Below are calculated values of density and volume per atom for 20 crystals that contain hafnium. The calculations used OFR2 in VASP. The column of mean atomic mass comes from the formula, not from the calculations.

| crystal | structure | density (g/cm³) | mean atomic mass (u) | volume per atom (Å³) |
|---|---|---|---|---|
| HfPb2 | Cmcm | 13.5 | 198 | 24.389 |
| HfTe | NiAs type | 11.2 | 153 | 22.683 |
| HfSe2 | Pca2_1 | 8.4 | 112 | 22.242 |
| HfAlAu | half-Heusler | 11.2 | 134 | 19.935 |
| HfS2 | Pca2_1 | 7.0 | 81 | 19.249 |
| HfZn3AlGa2 | C2/m | 7.4 | 77 | 17.390 |
| HfZn3Ga3 | R-3m | 8.0 | 83 | 17.340 |
| Hf2Al3Pd | R-3m | 9.1 | 91 | 16.627 |
| HfS | NiAs type | 10.5 | 105 | 16.624 |
| Hf2Al3Rh | R-3m | 9.1 | 90 | 16.393 |
| Hf2Al3Ir | R-3m | 10.7 | 105 | 16.368 |
| HfWSi | Ima2 | 13.5 | 130 | 16.015 |
| ZrHfCN | R3m | 10.1 | 74 | 12.159 |
| Hf4CN3 | I4/mmm | 13.7 | 96 | 11.629 |
| HfGeO4 | I4_1/amd | 7.6 | 53 | 11.487 |
| Hf2SiGeO8 | I-4m2 | 7.3 | 49 | 11.093 |
| ZrHfNb2N4 | P3m1 | 9.6 | 64 | 11.086 |
| HfO2 | Pca2_1 | 10.7 | 70 | 10.893 |
| HfSiO4 | I4_1/amd | 7.0 | 45 | 10.684 |
| ZrHfTi2N4 | Pmm2 | 8.3 | 53 | 10.579 |

The largest volume per atom here is 24.389 Å³, for HfPb2. The smallest is 10.579 Å³, for ZrHfTi2N4. The volume per atom and the mean atomic mass tend to rise together. Some crystals do not follow this. HfS2 and HfWSi do not fit the tendency. The volume per atom is 19.249 Å³ for HfS2 and 16.015 Å³ for HfWSi. The mean atomic mass is 81 u for HfS2 and 130 u for HfWSi, so the mean atomic mass of HfS2 is lower. HfO2 10.893 Å³, HfS2 19.249 Å³, HfSe2 22.242 Å³: one element is replaced by the one below it in the same group. The volume per atom goes up every time. The mean volume per atom is 11.039 Å³ for the 4 crystals that contain oxygen. It is 16.919 Å³ for the remaining ones.

Calculations of this kind do not show whether all of these crystals can be made. Some exist only on paper.